# Crystals that contain indium: formation energy, density and volume per atom

For 8 crystals that contain indium, the formation energy, density and volume per atom were calculated with PBE, using VASP 6.6.1. The results are given in the following table. Unlike the other columns, the mean atomic mass was derived from the formula of each crystal rather than calculated.

```json
[
  {"crystal": "NaSrIn3P4 (P-43m)", "mean atomic mass (u)": 64, "formation energy (eV/atom)": -0.303, "density (g/cm³)": 3.76, "volume per atom (Å³)": 28.4},
  {"crystal": "Al5In (P2/m)", "mean atomic mass (u)": 42, "formation energy (eV/atom)": 0.097, "density (g/cm³)": 3.76, "volume per atom (Å³)": 18.4},
  {"crystal": "Al4GaIn3As2P6 (Cm)", "mean atomic mass (u)": 54, "formation energy (eV/atom)": -0.409, "density (g/cm³)": 3.79, "volume per atom (Å³)": 23.5},
  {"crystal": "Y3Sc2Al6InN12 (P31m)", "mean atomic mass (u)": 33, "formation energy (eV/atom)": -1.167, "density (g/cm³)": 4.08, "volume per atom (Å³)": 13.6},
  {"crystal": "GaIn2Sb2As (Pm)", "mean atomic mass (u)": 103, "formation energy (eV/atom)": -0.155, "density (g/cm³)": 5.34, "volume per atom (Å³)": 32.0},
  {"crystal": "AlIn2AsN4 (Pm)", "mean atomic mass (u)": 48, "formation energy (eV/atom)": -0.043, "density (g/cm³)": 5.50, "volume per atom (Å³)": 14.6},
  {"crystal": "Al3InCd2O8 (R-3m)", "mean atomic mass (u)": 39, "formation energy (eV/atom)": -2.174, "density (g/cm³)": 5.58, "volume per atom (Å³)": 11.7},
  {"crystal": "BaIn4Sn3 (P4/mmm)", "mean atomic mass (u)": 119, "formation energy (eV/atom)": -0.170, "density (g/cm³)": 6.09, "volume per atom (Å³)": 32.5}
]
```

In most cases, a larger volume per atom was accompanied by a higher mean atomic mass. A comparison of Al5In and AlIn2AsN4 gave a contrary result: Al5In had a larger volume per atom (18.4 Å³, against 14.6 Å³ for AlIn2AsN4), but its mean atomic mass was lower (42 u, against 48 u). The 5 crystals that contain aluminium had a mean volume per atom of 16.4 Å³, against 31.0 Å³ for the others. Of the crystals in the table, BaIn4Sn3 had the largest volume per atom, at 32.5 Å³, and Al3InCd2O8 the smallest, at 11.7 Å³.